Crystals of space group P4/mmm that contain molybdenum: degree of spin polarisation near the Fermi level, net spin moment per atom and formation energy

The degree of spin polarisation near the Fermi level, net spin moment per atom and formation energy shown here were calculated for 9 crystals of space group P4/mmm that contain molybdenum with GPAW 26.7.0 at the PBE level. The mean atomic masses were not computed but derived from the formulas.

```json
[
  {"crystal": "VMoN2", "degree of spin polarisation (%)": 16, "mean atomic mass (u)": 43.73, "net moment per atom (μB)": 0.125, "formation energy (eV/atom)": -0.471},
  {"crystal": "AlCo6Mo", "degree of spin polarisation (%)": 25, "mean atomic mass (u)": 59.57, "net moment per atom (μB)": 0.157, "formation energy (eV/atom)": -0.117},
  {"crystal": "TiFe2Mo", "degree of spin polarisation (%)": 46, "mean atomic mass (u)": 63.88, "net moment per atom (μB)": 0.477, "formation energy (eV/atom)": -0.103},
  {"crystal": "Ti2Co5NiMo2", "degree of spin polarisation (%)": 11, "mean atomic mass (u)": 64.10, "net moment per atom (μB)": 0.626, "formation energy (eV/atom)": -0.071},
  {"crystal": "MnNi2Mo", "degree of spin polarisation (%)": 19, "mean atomic mass (u)": 67.07, "net moment per atom (μB)": 0.995, "formation energy (eV/atom)": 0.004},
  {"crystal": "NbCo6Mo", "degree of spin polarisation (%)": 8, "mean atomic mass (u)": 67.81, "net moment per atom (μB)": 0.144, "formation energy (eV/atom)": -0.102},
  {"crystal": "TaCo6Mo", "degree of spin polarisation (%)": 10, "mean atomic mass (u)": 78.81, "net moment per atom (μB)": 0.127, "formation energy (eV/atom)": -0.130},
  {"crystal": "Co6WMo", "degree of spin polarisation (%)": 13, "mean atomic mass (u)": 79.17, "net moment per atom (μB)": 0.187, "formation energy (eV/atom)": -0.029},
  {"crystal": "Ta4Co2WMo", "degree of spin polarisation (%)": 52, "mean atomic mass (u)": 140.18, "net moment per atom (μB)": 0.253, "formation energy (eV/atom)": -0.111}
]
```

The highest formation energy belongs to MnNi2Mo with 0.004 eV/atom, the lowest formation energy to VMoN2 with -0.471 eV/atom. In general, the formation energy increases with the net spin moment per atom, though not in every case. Compare TiFe2Mo and Co6WMo. With 0.477 μB, the net spin moment per atom of TiFe2Mo is larger than the 0.187 μB of Co6WMo, yet its formation energy, -0.103 eV/atom, is lower than -0.029 eV/atom.